Calculations with WC in SIESTA 5.4.2 supply the band gaps of the 6 crystals of space group Pm-3m gathered in the following table. All structures had first been relaxed with PBEsol. Only the mean atomic mass was not calculated, since it follows directly from the formula.

```json
[
  {"crystal": "Hf3TiN4", "mean atomic mass (u)": 79.92, "band gap (eV)": 0.0},
  {"crystal": "In4CN3", "mean atomic mass (u)": 64.16, "band gap (eV)": 0.0},
  {"crystal": "ZrIn3CN3", "mean atomic mass (u)": 61.21, "band gap (eV)": 0.0},
  {"crystal": "ScIn3N4", "mean atomic mass (u)": 55.68, "band gap (eV)": 0.2},
  {"crystal": "Sc3InN4", "mean atomic mass (u)": 38.21, "band gap (eV)": 0.4},
  {"crystal": "MgNi3O4", "mean atomic mass (u)": 33.05, "band gap (eV)": 0.9}
]
```

Crystals with a larger band gap mostly have a lower mean atomic mass.